Minimum direct gaps of crystals that contain oxygen from calculation

Calculations with VASP 6.6.1 at the G0W0@PBE level yielded the minimum direct gaps reported below for 14 crystals that contain oxygen. Prior to these calculations, all structures were relaxed with PBEsol. The mean atomic mass is not a calculated result but follows directly from the chemical formula.

| crystal | mean atomic mass (u) | minimum direct gap (eV) |
|---|---|---|
| TiO2 (P4_2/nmc) | 27 | 3.888 |
| Ti2N2O (Cmc2_1) | 28 | 3.596 |
| K2O (antifluorite) | 31 | 3.784 |
| Ca2TiSnO6 (Fm-3m) | 34 | 5.221 |
| Li2YInO4 (I-4m2) | 35 | 4.599 |
| Na3Cu5O4 (Cm) | 38 | 1.904 |
| In2SiGeO7 (Cm) | 40 | 4.372 |
| K2TaNbO6 (P4mm) | 45 | 3.005 |
| BaCaZrHfO6 (Pmmm) | 54 | 5.130 |
| ScInAg2O4 (P-3m1) | 55 | 2.731 |
| ZrHfO4 (I-4m2) | 56 | 6.147 |
| Ba2LaTaO6 (R-3) | 69 | 5.231 |
| HfO2 (P2_1/c) | 70 | 5.711 |
| ZrHfTeO3 (Pmm2) | 74 | 1.979 |

The minimum direct gap is largest for ZrHfO4 (6.147 eV) and smallest for Na3Cu5O4 (1.904 eV). Comparing the mean atomic mass with the minimum direct gap, we find no clear trend in this table. A similar mean atomic mass, 55 u for ScInAg2O4 and 56 u for ZrHfO4, does not imply a similar minimum direct gap: the values are 2.731 eV and 6.147 eV.